**Mean nearest-neighbour distance, formation energy and density of states near the Fermi level across crystals that contain carbon**

The numbers below are calculated, not measured: mean nearest-neighbour distance, formation energy and density of states near the Fermi level for 11 crystals that contain carbon, obtained with PBE in VASP 6.6.1.

| crystal | structure | mean nearest-neighbour distance (Å) | formation energy (eV/atom) | DOS within 0.2 eV of the Fermi level (states/eV per atom) |
|---|---|---|---|---|
| Si4C | R-3m | 2.0924 | 0.29 | 0.14 |
| HfTaNb2C4 | P-6m2 | 2.1606 | -0.55 | 0.31 |
| Zr2NbMoC4 | R3m | 2.2664 | -0.60 | 0.34 |
| NbC | rock salt | 2.2531 | -0.62 | 0.37 |
| Hf2VCN2 | P3m1 | 2.1814 | -1.29 | 0.39 |
| MoSiC2 | R3m | 1.9368 | 0.25 | 0.40 |
| Ta4VC5 | I4/mmm | 2.1702 | -0.59 | 0.42 |
| Ti2GeC | P6_3/mmc | 2.2837 | -0.85 | 0.42 |
| Ni3C | R-3c | 1.8844 | 0.03 | 0.66 |
| Cr2AlC | P6_3/mmc | 2.1361 | -0.21 | 0.84 |
| Zr4Mo2CN | P-3m1 | 2.4555 | -0.44 | 1.09 |

There is a general tendency for the formation energy to be lower when the mean nearest-neighbour distance is larger, but it is a tendency, not a strict rule. Zr4Mo2CN and Hf2VCN2 go against the trend. The mean nearest-neighbour distance is larger for Zr4Mo2CN (2.4555 Å versus 2.1814 Å), but the formation energy of Zr4Mo2CN (-0.44 eV/atom) is higher than that of Hf2VCN2 (-1.29 eV/atom).

Of all the entries, Hf2VCN2 has the lowest formation energy (-1.29 eV/atom), while Si4C has the highest (0.29 eV/atom). With a mean nearest-neighbour distance of 2.1606 Å for HfTaNb2C4 and 2.1814 Å for Hf2VCN2, the two are close in that respect, yet the formation energy is quite different (-0.55 eV/atom versus -1.29 eV/atom).